Calculated density of states near the Fermi level and change in volume per atom, point defects in crystals that contain niobium

The table covers 7 point defects in crystals that contain niobium. Their density of states near the Fermi level and change in volume per atom were not measured but calculated, using PBE as implemented in Quantum ESPRESSO 7.5.

\begin{tabular}{lrrrr}
\hline
crystal & crystal structure & defect & DOS within 0.4 eV of the Fermi level (states/eV per atom) & change in volume (\%) \\
\hline
Hf5NbC2N4 & P-3m1 & 20\% Zr & 0.3 & 0.6 \\
Ta2Nb3N5 & P-6m2 & 20\% O & 0.3 & 0.9 \\
TiNb2C3 & P-3m1 & 16.7\% N & 0.4 & -0.7 \\
Nb & bcc & 12.5\% V & 1.4 & -2.9 \\
Nb3W3C5 & Cm & 20\% B & 0.4 & 1.2 \\
Nb2WCN2 & P3m1 & Se-doped, cell of 24 atoms & 0.2 & 4.9 \\
NbN & NiAs type & 12.5\% P & 0.3 & 6.4 \\
\hline
\end{tabular}

In most pairs of crystals, the one with the higher density of states near the Fermi level had the smaller change in volume per atom. An example that did not follow was Nb3W3C5 with 20% B against Hf5NbC2N4 with 20% Zr. The density of states near the Fermi level was 0.4 states/eV per atom for Nb3W3C5 with 20% B and 0.3 states/eV per atom for Hf5NbC2N4 with 20% Zr, yet the change in volume per atom of Nb3W3C5 with 20% B (1.2 %) was larger than that of Hf5NbC2N4 with 20% Zr (0.6 %). Of the crystals in the table, 4 contain nitrogen. Their mean change in volume per atom was 3.2 %, against -0.8 % for the others.